Here are 7 crystals of space group P3m1, and for each one we've got the volume per atom and Debye temperature, computed with r2SCAN using the unnamed plane-wave code.

| crystal | volume per atom (Å³) | elastic Debye temperature (K) |
|---|---|---|
| SiC7 | 6.81 | 1755 |
| TiSiC2 | 11.69 | 724 |
| WPN | 12.31 | 556 |
| Ga2AsP | 21.46 | 395 |
| Zn4SeS3 | 20.35 | 335 |
| AlCuPt | 13.98 | 313 |
| CdHg2S3 | 25.82 | 175 |

The largest volume per atom in the table belongs to CdHg2S3, at 25.82 Å³, and the smallest to SiC7, at 6.81 Å³. Volume per atom and Debye temperature mostly pull in opposite directions in this table. It doesn't hold for Ga2AsP compared with AlCuPt. Its volume per atom is larger (21.46 Å³ against 13.98 Å³), yet its Debye temperature, at 395 K, is higher than that of AlCuPt, at 313 K.